Below are shear modulus, transverse speed of sound, formation energy and Poisson's ratio of 15 crystals of space group Imm2 that contain arsenic, calculated with PBEsol using the unnamed plane-wave code.

| crystal | shear modulus (GPa) | transverse speed of sound (km/s) | formation energy (eV/atom) | Poisson's ratio |
|---|---|---|---|---|
| Al5Sb3As2 | 32.5 | 2.8 | −0.23 | 0.27 |
| Al3As2P | 41.6 | 3.6 | −0.48 | 0.27 |
| In5AsP4 | 31.1 | 2.5 | −0.20 | 0.29 |
| Ga3AsP2 | 49.7 | 3.3 | −0.37 | 0.24 |
| Ga5AsP3N | 54.1 | 3.4 | −0.29 | 0.26 |
| In3AsP2 | 30.3 | 2.4 | −0.20 | 0.29 |
| Ga3SbAsP | 40.2 | 2.8 | −0.23 | 0.25 |
| Ga2In3As5 | 31.6 | 2.4 | −0.23 | 0.28 |
| Ga5SbAs4 | 39.9 | 2.7 | −0.26 | 0.24 |
| Al5AsP3N | 48.4 | 4.1 | −0.57 | 0.28 |
| Al5As2P3 | 43.2 | 3.8 | −0.52 | 0.27 |
| Al2GaB2As5 | 55.5 | 3.5 | −0.08 | 0.25 |
| In5Sb3As2 | 22.6 | 2.0 | −0.11 | 0.29 |
| Al3Sb2As | 31.8 | 2.8 | −0.21 | 0.27 |
| Ga5As2P3 | 49.0 | 3.2 | −0.37 | 0.24 |

On the whole, transverse speed of sound runs against formation energy: where the formation energy is higher, the transverse speed of sound tends to be lower. Al2GaB2As5 and Ga5SbAs4 go against this: Al2GaB2As5 has the higher formation energy of the two (−0.08 eV/atom against −0.26 eV/atom), yet its transverse speed of sound is higher, 3.5 km/s against 2.7 km/s. A mean formation energy of −0.36 eV/atom holds for the 9 crystals that contain phosphorus, against −0.19 eV/atom for the rest.